# Table of lattice parameter a and maximum zone-centre phonon frequency without LO shift for crystals with the rutile structure that contain fluorine

I ran PBEsol calculations in GPAW 26.7.0 for 8 crystals with the rutile structure that contain fluorine, and the table collects their lattice parameter a and maximum zone-centre phonon frequency without LO shift.

| crystal | a (Å) | max. phonon at Γ, no LO shift (cm⁻¹) |
|---|---|---|
| PdF2 | 4.842 | 390 |
| CdF2 | 5.101 | 453 |
| MnF2 | 4.878 | 464 |
| VF2 | 4.745 | 471 |
| CoF2 | 4.652 | 476 |
| NiF2 | 4.637 | 494 |
| MgF2 | 4.641 | 505 |
| ZnF2 | 4.718 | 509 |

I see a general tendency for a larger lattice parameter a to go with a lower maximum zone-centre phonon frequency without LO shift. One case against the trend: for ZnF2 the lattice parameter a is 4.718 Å and the maximum zone-centre phonon frequency without LO shift is 509 cm⁻¹, for NiF2 the lattice parameter a is 4.637 Å and the maximum zone-centre phonon frequency without LO shift is 494 cm⁻¹. The larger lattice parameter a here comes with the higher maximum zone-centre phonon frequency without LO shift. Of all entries, CdF2 has the largest lattice parameter a, at 5.101 Å, and NiF2 has the smallest, at 4.637 Å.